This table lists defect formation energy, maximum shift of a host atom and density of states near the Fermi level for 9 titanium interstitials. All values were calculated with r2SCAN in the unnamed plane-wave code.

```
crystal,crystal structure,defect,defect formation energy (eV),max. shift of a host atom (Å),DOS within 0.4 eV of the Fermi level (states/eV per atom)
Ti5Se4,I4/m,"Ti interstitial, cell of 28 atoms",0.76,0.159,0.7
Y3Ti3Al2C2,P4mm,"Ti interstitial, cell of 31 atoms",1.10,1.092,0.7
TiWC2,P-6m2,"Ti interstitial, cell of 33 atoms",2.74,0.141,0.4
Ti3MoN2,Imm2,"Ti interstitial, −3% biaxial strain in the (001) plane, cell of 31 atoms",2.86,1.196,0.5
Ti3Mo3P4C2,P-3m1,"Ti interstitial, cell of 49 atoms",3.32,1.800,0.4
Ti,P6/mmm,"Ti interstitial, cell of 37 atoms",4.17,0.365,1.0
Ti4As3,I-43d,"Ti interstitial, cell of 29 atoms",4.93,0.316,0.7
Ti2N,I4_1/amd,"Ti interstitial, cell of 31 atoms",6.51,0.949,0.5
HfTi4N4,I4/m,"Ti interstitial, cell of 37 atoms",6.92,0.517,0.5
```

- The defect formation energy ranges from 0.76 eV for the Ti interstitial in Ti5Se4 to 6.92 eV for the Ti interstitial in HfTi4N4.
- No clear trend links defect formation energy and maximum shift of a host atom in these data.
- The 3 crystals that contain nitrogen have a mean defect formation energy of 5.43 eV. The others have a mean of 2.84 eV.

Each defect energy assumes exchange of atoms with the pure elements. No charged defects are considered.